## Calculated effective electron mass, volume per atom and band gap for crystals of space group Pnma

We calculated the effective electron mass, volume per atom and band gap of 10 crystals of space group Pnma with r2SCAN. The runs were done in VASP. The table below collects the results. The mean atomic mass is not a computed result. It follows directly from the chemical formula.

| crystal | electron mass (mₑ) | volume per atom (Å³) | mean atomic mass (u) | band gap (eV) |
|---|---|---|---|---|
| Li3PO4 | 0.6 | 9.697 | 14.47 | 6.79 |
| CaZrO3 | 0.8 | 13.887 | 35.86 | 2.84 |
| K2ZrO3 | 0.5 | 17.847 | 36.24 | 4.37 |
| CsKPO3F | 0.5 | 18.251 | 38.57 | 5.48 |
| Cs2PO3F | 0.4 | 20.886 | 51.97 | 5.29 |
| SnS | 0.3 | 25.583 | 75.38 | 1.17 |
| LaLuS3 | 1.2 | 24.381 | 82.01 | 2.66 |
| CsSrBr3 | 0.4 | 39.281 | 92.05 | 5.06 |
| Sr2Sn | 0.2 | 38.331 | 97.98 | 0.51 |
| BiSeCl | 0.4 | 29.381 | 107.80 | 2.01 |

The effective electron mass reaches its maximum of 1.2 mₑ for LaLuS3. Its minimum, 0.2 mₑ, belongs to Sr2Sn. We observe an inverse trend between the volume per atom and the effective electron mass. Exceptions may occur. LaLuS3 and K2ZrO3 run against this trend. LaLuS3 has the larger volume per atom (24.381 Å³ against 17.847 Å³). Yet its effective electron mass is larger (1.2 mₑ against 0.5 mₑ).